Using PBE in the unnamed plane-wave code, we calculated the density and volume per atom of 9 crystals that contain thallium, and the results are collected in the table below. Unlike the other columns, the mean atomic mass was not calculated but simply read off the chemical formula.

| crystal | structure | mean atomic mass (u) | density (g/cm³) | volume per atom (Å³) |
|---|---|---|---|---|
| Ca4AlTl | F-43m | 65.3 | 3.0 | 35.5 |
| Tl2Sn2H5 | R-3m | 72.4 | 6.6 | 18.1 |
| TlO2 | cubic Laves | 78.8 | 9.5 | 13.8 |
| Ti2Tl | P6/mmm | 100.0 | 8.7 | 19.0 |
| ZnTlBr3 | cubic perovskite | 101.9 | 5.8 | 29.3 |
| TlCo2 | P6/mmm | 107.4 | 11.7 | 15.3 |
| TlB | rock salt | 107.6 | 10.3 | 17.4 |
| Tl3MoSb2 | R-3m | 158.8 | 8.4 | 31.3 |
| MgTl4 | P6/mmm | 168.4 | 6.9 | 40.6 |

For density, TlCo2 sits at the upper end of the table with 11.7 g/cm³ and Ca4AlTl at the lower end with 3.0 g/cm³. Where the density is higher, the volume per atom is usually smaller.

The comparison of Tl3MoSb2 with Tl2Sn2H5 goes against the trend. With 8.4 g/cm³ to 6.6 g/cm³, Tl3MoSb2 has the higher density, but with 31.3 Å³ to 18.1 Å³, its volume per atom is the larger of the two. The mean atomic mass explains why Tl3MoSb2 beats Tl2Sn2H5 on density despite its larger volume per atom. At 158.8 u against 72.4 u, the heavier atoms more than make up for the room they occupy.